The numbers in this table are calculated, not measured: effective electron mass, minimum direct gap and effective hole mass for 11 crystals that contain gallium, from AM05 runs in VASP. The crystal structures were relaxed beforehand with r2SCAN.

```
crystal     structure  electron mass (mₑ)  minimum direct gap (eV)  hole mass (mₑ)
YSc4GaN6           Cm               0.235                     0.36            0.64
Ga5AsP3N         Imm2               0.080                     0.51            0.16
GaInP2           P3m1               0.089                     0.64            0.19
AlGa2In2P5        R3m               0.103                     0.90            0.22
Ga2HgSe4          I-4               0.113                     0.98            0.24
AlGa2As2P        P3m1               0.071                     1.06            0.15
Ga2CdS4        spinel               0.113                     1.59            0.69
Ga2HgS4           I-4               0.193                     1.65            0.43
GaAlN2             Cm               0.249                     2.99            0.59
Ga2O3            R-3c               0.231                     3.04            1.36
Al2GaB3N6        P3m1               0.573                     3.73            0.71
```

Ga2O3 comes out with the largest effective hole mass, 1.36 mₑ. The smallest effective hole mass belongs to AlGa2As2P, at 0.15 mₑ. There is a general tendency for a larger effective hole mass to come with a larger effective electron mass. Ga2CdS4 and GaAlN2 don't fit this. The effective hole mass of Ga2CdS4 is larger (0.69 mₑ vs. 0.59 mₑ), but its effective electron mass of 0.113 mₑ is smaller than the 0.249 mₑ of GaAlN2. If we group the 4 crystals that contain phosphorus on their own, their effective hole mass averages 0.18 mₑ. The others average 0.67 mₑ.